I ran PBE calculations in Elk for 13 crystals that contain zinc, and the table gives their Fermi velocities. The geometries come from a prior relaxation carried out with PBEsol. Mean atomic masses are taken from the formulas and are not calculated results.

| crystal | mean Fermi velocity (×10⁵ m/s) | mean atomic mass (u) |
|---|---|---|
| TiZn (WC type) | 3.61 | 57 |
| TiZn (R-3m) | 3.66 | 57 |
| MnZn (CsCl type) | 3.13 | 60 |
| Zn2SeS (R-3m) | 3.98 | 60 |
| Zn2SeS (P4/mmm) | 3.95 | 60 |
| ZnNi (CsCl type) | 4.81 | 62 |
| ZnNi2Ge (Heusler) | 6.43 | 64 |
| Ti2ZnPd (P4/mmm) | 2.66 | 67 |
| Zn2TeS (P4/mmm) | 5.62 | 73 |
| ZnHgS2 (P4/mmm) | 6.57 | 83 |
| Zn2AgSn (F-43m) | 11.09 | 89 |
| ZnTe (NiAs type) | 5.61 | 96 |
| ZnRe (CsCl type) | 5.80 | 126 |

Where the mean atomic mass is higher, the Fermi velocity is mostly higher too. Ti2ZnPd does not follow this: its mean atomic mass is higher than that of Zn2SeS (R-3m) (67 u against 60 u), yet its Fermi velocity is lower (2.66 ×10⁵ m/s against 3.98 ×10⁵ m/s). The 3 crystals that contain titanium have a mean Fermi velocity of 3.31 ×10⁵ m/s, the others a mean of 5.70 ×10⁵ m/s. In this set, Zn2AgSn has the highest Fermi velocity and Ti2ZnPd the lowest Fermi velocity, with values of 11.09 ×10⁵ m/s and 2.66 ×10⁵ m/s.